**Calculated lattice parameter a and density of states near the Fermi level for crystals of space group P4/nmm that contain antimony**

Below are calculated values of the lattice parameter a and density of states near the Fermi level for 15 crystals of space group P4/nmm that contain antimony. The method throughout was r2SCAN, run in VASP 6.6.1.

| crystal | a (Å) | DOS within 0.2 eV of the Fermi level (states/eV per atom) |
|---|---|---|
| Mn2Sb | 4.040 | 0.60 |
| LiAuSb | 4.668 | 0.47 |
| LiFeSb | 3.918 | 0.47 |
| YPd2Sb2 | 4.434 | 0.47 |
| CaFeSbF | 3.844 | 0.46 |
| Fe2Sb | 4.020 | 0.45 |
| ThSbSe | 4.290 | 0.43 |
| ThSbS | 4.201 | 0.40 |
| LaPd2Sb2 | 4.696 | 0.35 |
| SrCu2Sb2 | 4.566 | 0.31 |
| Cu2Sb | 4.001 | 0.27 |
| NaHgSb | 4.741 | 0.23 |
| NaPbSb | 5.088 | 0.15 |
| ZnSbAsO | 3.895 | 0.10 |
| NaZnSb | 4.427 | 0.08 |

Lattice parameter a and density of states near the Fermi level do not appear to be connected in any clear way across these crystals. For lattice parameter a, the extremes are NaPbSb at 5.088 Å and CaFeSbF at 3.844 Å, the former being the largest and the latter the smallest in the set.